## Calculated mean nearest-neighbour distances of crystals that contain zirconium

For 10 crystals that contain zirconium, the mean nearest-neighbour distances were calculated with PBEsol using VASP 6.6.1. The results are collected in the following table. The column for mean atomic mass requires no calculation of the kind described above. It is determined by the formula.

```
crystal          structure  mean nearest-neighbour distance (Å)  mean atomic mass (u)
Lu3YZr4Hf8           P-6m2                                 3.13                   150
ZrIrAs        half-Heusler                                 2.64                   119
Zr3Ag           Cu3Au type                                 3.07                    95
Zr3Hf3C5N             P31m                                 2.29                    74
ZrHf3S8               P2/m                                 2.50                    74
ZrNi2PtSi4              Pm                                 2.35                    65
ZrHf2SnO8             C2/m                                 2.17                    58
ZrHfTi2Nb2N6          P3m1                                 2.17                    53
Zr3Al3C5          P6_3/mmc                                 2.14                    38
Zr3Si2GeN8              Pm                                 1.85                    37
```

In most cases, a crystal with a larger mean nearest-neighbour distance also has a higher mean atomic mass. The tendency does not hold for Zr3Ag and ZrIrAs. Although the mean nearest-neighbour distance of Zr3Ag is larger (3.07 Å, compared with 2.64 Å), its mean atomic mass of 95 u is lower than the 119 u of ZrIrAs. The largest mean nearest-neighbour distance in the table belongs to Lu3YZr4Hf8, at 3.13 Å. The smallest belongs to Zr3Si2GeN8, at 1.85 Å.